Listed: surface energy and electron affinity of 7 films with (11-20) faces. All values were calculated with r2SCAN in VASP.

```
crystal            crystal structure   film  surface energy (J/m²)  electron affinity (eV)
SiC2(11-20)                     P3m1  4.4 Å                  2.229                   4.948
AlGa2SbAs2(11-20)               P3m1  6.2 Å                  0.693                   4.776
B2PN(11-20)                      R3m  7.2 Å                  0.570                   4.670
Al2In3As5(11-20)                 R3m  6.3 Å                  0.677                   4.609
InAlN2(11-20)                   P3m1  5.0 Å                  1.697                   4.351
CdSnPbTe3(11-20)                P3m1  4.4 Å                  0.141                   3.926
Sn3TeSeS(11-20)                 P3m1  6.4 Å                  0.323                   3.970
```

Crystals with a higher surface energy mostly have a larger electron affinity as well. Against the tendency, the electron affinity of InAlN2(11-20) is smaller than that of B2PN(11-20) (4.351 eV against 4.670 eV), although InAlN2(11-20) has the higher surface energy (1.697 J/m² against 0.570 J/m²). Surface energy: maximum for SiC2(11-20) (2.229 J/m²), minimum for CdSnPbTe3(11-20) (0.141 J/m²).